We calculated effective electron mass and effective hole mass for 11 crystals that contain indium. The method was LDA and the program was FLEUR. The results are collected in the table below. A different method, PBE+D3(BJ), was used to relax the structures first. Keep in mind that the mean atomic mass is fixed by the formula. It is not an outcome of the calculations.

```
crystal     structure  mean atomic mass (u)  electron mass (mₑ)  hole mass (mₑ)
GaInS2          P-6m2                  62.2                0.14             0.3
GaInS2           P3m1                  62.2                0.14             0.2
GaInS2            R3m                  62.2                0.14             0.2
GaInS2          P-3m1                  62.2                0.14             0.3
InSbS3            R3m                  66.6                0.26             0.6
Ga3InSe2S2       P3m1                  68.3                0.11             0.2
Ga3InSe3S        P3m1                  74.1                0.10             0.2
In4SeS3          P3m1                  79.3                0.09             0.2
GaIn3Se2S2       P3m1                  79.5                0.11             0.2
In2SeS           C2/m                  85.2                0.24             0.3
InSbSe3           R3m                  94.7                0.22             0.3
```

On the whole, a larger effective hole mass goes with a larger effective electron mass in this table. A few crystals may not follow this.